## Density and density of states near the Fermi level of crystals that contain osmium, calculated values

This entry collects the density and density of states near the Fermi level of 9 crystals that contain osmium. The values are results of rVV10 calculations performed with the unnamed plane-wave code.

```
crystal    structure  density (g/cm³)  DOS within 0.2 eV of the Fermi level (states/eV per atom)
OsBrN          P-6m2            10.24                                                      0.858
Ca2CuOsO6      Fm-3m             5.87                                                      0.570
IrOsS4          P2/m             7.71                                                      0.904
Ca2LiOsO6      Fm-3m             5.42                                                      0.428
NaCa2OsO6      Fm-3m             5.05                                                      0.454
IrOsSe4         P2/m             9.11                                                      0.997
Ca2AgOsO6      Fm-3m             5.67                                                      0.762
IrOsTe4         P2/m             9.48                                                      0.879
KCa2OsO6       Fm-3m             4.46                                                      0.467
```

The values of density of states near the Fermi level lie between 0.428 states/eV per atom, found for Ca2LiOsO6, and 0.997 states/eV per atom, found for IrOsSe4. As a rule, the density of states near the Fermi level and the density rise together in this table, although individual crystals may depart from this. An exception is found in IrOsS4 and OsBrN. The density of states near the Fermi level of IrOsS4 is higher (0.904 states/eV per atom against 0.858 states/eV per atom), but its density, at 7.71 g/cm³, is lower than that of OsBrN, at 10.24 g/cm³. The same irregularity appears in the comparison of KCa2OsO6 with Ca2LiOsO6. Here the density of states near the Fermi level of KCa2OsO6 (0.467 states/eV per atom) is higher than that of Ca2LiOsO6 (0.428 states/eV per atom), and yet the density of KCa2OsO6 is lower, 4.46 g/cm³ against 5.42 g/cm³. The density of states near the Fermi level follows no uniform trend in the series IrOsS4 0.904 states/eV per atom, IrOsSe4 0.997 states/eV per atom, IrOsTe4 0.879 states/eV per atom, in which a single element is replaced by the next one down its group. A mean density of states near the Fermi level of 0.536 states/eV per atom is found for the 5 crystals that contain calcium, and one of 0.909 states/eV per atom for all other crystals in the table.